Substitution energy, distance to the site's neighbours and change in volume per atom across point defects in crystals that contain carbon

Here are 11 point defects in crystals that contain carbon. Their substitution energy, distance to the site's neighbours and change in volume per atom were calculated with SevenNet-0 in SevenNet.

| crystal | crystal structure | defect | substitution energy (eV) | mean distance to neighbours (Å) | change in volume (%) |
|---|---|---|---|---|---|
| LaC2 | I4/mmm | S-doped, cell of 24 atoms | −1.1 | 1.688 | 2.8 |
| Si3GeSn2C4 | R3m | P-doped, cell of 30 atoms | −1.0 | 2.343 | 2.5 |
| ZrNbCN | P4/mmm | P-doped, +3.6% biaxial strain in the (001) plane, cell of 32 atoms | 0.0 | 2.495 | 1.9 |
| Si5C | P-6m2 | Sb-doped, cell of 36 atoms | 0.7 | 2.569 | 1.9 |
| Si3GeSnC3 | P3m1 | Sb-doped, cell of 32 atoms | 0.2 | 2.788 | 1.0 |
| SiC | wurtzite | Al-doped, cell of 36 atoms | 0.7 | 1.994 | 0.9 |
| WSiC2 | P6_3mc | Nb-doped, cell of 32 atoms | −1.2 | 2.136 | 0.8 |
| Si4GeC3 | Pmm2 | N-doped, cell of 32 atoms | −1.0 | 1.999 | 0.6 |
| Hf2Ti2C3N | R-3m | Mn-doped, cell of 32 atoms | 3.0 | 2.192 | −0.5 |
| Al4C3 | R-3m | N-doped, +1.5% biaxial strain in the (0001) plane, cell of 28 atoms | −3.2 | 2.026 | −0.8 |
| TiTa2MoC2 | P3m1 | Mn-doped, cell of 24 atoms | 1.7 | 2.063 | −1.3 |

Here the change in volume per atom and the substitution energy look unrelated. S-doped LaC2 tops the table in change in volume per atom with 2.8 %, while Mn-doped TiTa2MoC2 sits at the bottom with −1.3 %.

Only neutral defects are considered, and their energies assume atoms are exchanged with the pure elements.